For 9 crystals of two elements, the formation energy, density and minimum optical phonon frequency were calculated with PET-MAD-S 1.6, using UPET. The results are collected in the table that follows. Mean atomic masses follow from the chemical formulas and are therefore not computed quantities.

\begin{tabular}{lrrrr}
\hline
crystal & formation energy (eV/atom) & density (g/cm³) & min. optical phonon at Γ (cm⁻¹) & mean atomic mass (u) \\
\hline
LiAl (WC type) & -0.0708 & 1.7 & 203.5 & 17.0 \\
MoN (WC type) & -0.4385 & 9.0 & 301.4 & 55.0 \\
Ge4C (Imma) & 0.6502 & 5.4 & -605.8 & 60.5 \\
Nb3Al (Fm-3m) & -0.1371 & 7.3 & 131.1 & 76.4 \\
OsP2 (Pnnm) & -0.6195 & 9.5 & 142.6 & 84.1 \\
PtGe4 (P4/nbm) & 0.0046 & 9.0 & 17.1 & 97.1 \\
Sn7C (P-43m) & 0.3858 & 5.9 & 50.5 & 105.4 \\
ZrHf (WC type) & -0.0047 & 9.7 & 87.8 & 134.9 \\
Ta7Ir (Pm-3) & -0.2407 & 17.3 & 88.8 & 182.4 \\
\hline
\end{tabular}

A higher minimum optical phonon frequency usually goes along with a lower formation energy, although the pattern is not strict. One departure from the rule concerns LiAl and Ta7Ir. Although LiAl has the higher minimum optical phonon frequency (203.5 cm⁻¹, compared with 88.8 cm⁻¹), its formation energy of −0.0708 eV/atom is higher than the −0.2407 eV/atom of Ta7Ir. The spread in minimum optical phonon frequency is bounded by Ge4C, at −605.8 cm⁻¹, and MoN, at 301.4 cm⁻¹. In the table of phonon frequencies, a negative value stands for an imaginary frequency. Its presence means that the structure is not stable in this form.